# Table of effective hole mass, effective electron mass and minimum direct gap for crystals of three elements

For 8 crystals of three elements, the table gives the effective hole mass, effective electron mass and minimum direct gap as calculated in Elk at the LDA level. The crystal structures were relaxed with r2SCAN before these calculations.

| crystal | structure | hole mass (mₑ) | electron mass (mₑ) | minimum direct gap (eV) |
|---|---|---|---|---|
| GaBN2 | P3m1 | 0.73 | 0.4 | 3.41 |
| ScAl3N4 | Pm-3m | 0.42 | 0.4 | 1.93 |
| Th2SeN2 | I4/mmm | 0.40 | 0.3 | 1.78 |
| YGaN2 | P-4m2 | 1.39 | 0.2 | 1.66 |
| CdPbSe2 | P-4m2 | 0.66 | 0.3 | 0.98 |
| ScAlN2 | P4/mmm | 0.27 | 0.2 | 0.58 |
| Al3SbAs2 | P3m1 | 0.21 | 0.1 | 0.55 |
| TaAlPt | half-Heusler | 0.19 | 0.1 | 0.50 |

The effective electron mass and the minimum direct gap tend to rise together: a larger effective electron mass usually comes with a larger minimum direct gap. CdPbSe2 and YGaN2 go against this tendency. CdPbSe2 has the larger effective electron mass (0.3 mₑ against 0.2 mₑ), yet its minimum direct gap is smaller: 0.98 eV against 1.66 eV.

GaBN2 has the largest minimum direct gap in the table, 3.41 eV, and TaAlPt has the smallest minimum direct gap, 0.50 eV. For the 5 entries that contain nitrogen, the mean minimum direct gap comes to 1.87 eV. The other entries average 0.68 eV.